**Computed change in volume per atom, distance to the site's neighbours and substitution energy for selected indium-doped crystals**

We calculated the change in volume per atom, distance to the site's neighbours and substitution energy for 16 indium-doped crystals with PET-OMAD-S in UPET. The results are given in the table.

```
crystal      crystal structure                      defect  change in volume (%)  mean distance to neighbours (Å)  substitution energy (eV)
Mg16ScAl12               I-43m  In-doped, cell of 29 atoms                   0.6                            3.257                      0.05
Mg5Ge                      R32  In-doped, cell of 24 atoms                   0.4                            3.123                     -0.15
MgHg4Te5                 I-4m2  In-doped, cell of 30 atoms                   0.6                            2.825                     -0.30
Al2Ga5Sb7                 Imm2  In-doped, cell of 28 atoms                   1.4                            2.789                      0.15
ZnAl4Pd                   R-3m  In-doped, cell of 24 atoms                   3.1                            2.756                      0.66
NiPdSi2                 P2_1/m  In-doped, cell of 32 atoms                   2.6                            2.712                      3.03
Li2ZnPd4Sn                R-3m  In-doped, cell of 32 atoms                   1.8                            2.709                     -0.15
TiSi                      Pnma  In-doped, cell of 32 atoms                   2.3                            2.687                      2.31
AlGa3AsP3                 Amm2  In-doped, cell of 32 atoms                   1.4                            2.530                      0.84
Si3Sn                     R-3m  In-doped, cell of 32 atoms                  -0.1                            2.522                      0.43
Zn2SeS                   P-4m2  In-doped, cell of 32 atoms                   2.2                            2.487                      1.10
Co2Ni2Si7Ge               Fmm2  In-doped, cell of 24 atoms                   3.3                            2.470                      1.54
Si3GeC2                   Pmm2  In-doped, cell of 24 atoms                   2.4                            2.288                      0.50
TiCd2SnO6                   R3  In-doped, cell of 40 atoms                  -0.5                            2.214                     -0.65
Si6GeC5                   Pmm2  In-doped, cell of 48 atoms                   1.9                            2.182                      2.12
MgZnO2                    P3m1  In-doped, cell of 36 atoms                   2.4                            2.098                      1.09
```

The highest substitution energy in the table belonged to In-doped NiPdSi2, at 3.03 eV, while In-doped TiCd2SnO6 had the lowest substitution energy, at -0.65 eV. The table showed a tendency for the substitution energy to be higher in crystals whose change in volume per atom was larger.

One exception was In-doped ZnAl4Pd. Its change in volume per atom of 3.1 % was larger than the 1.9 % of In-doped Si6GeC5, but its substitution energy of 0.66 eV was lower than the 2.12 eV of In-doped Si6GeC5. The comparison of In-doped Li2ZnPd4Sn and In-doped Si3Sn gave a further exception. For In-doped Li2ZnPd4Sn the change in volume per atom came out larger, at 1.8 % against -0.1 %, and the substitution energy came out lower, at -0.15 eV against 0.43 eV.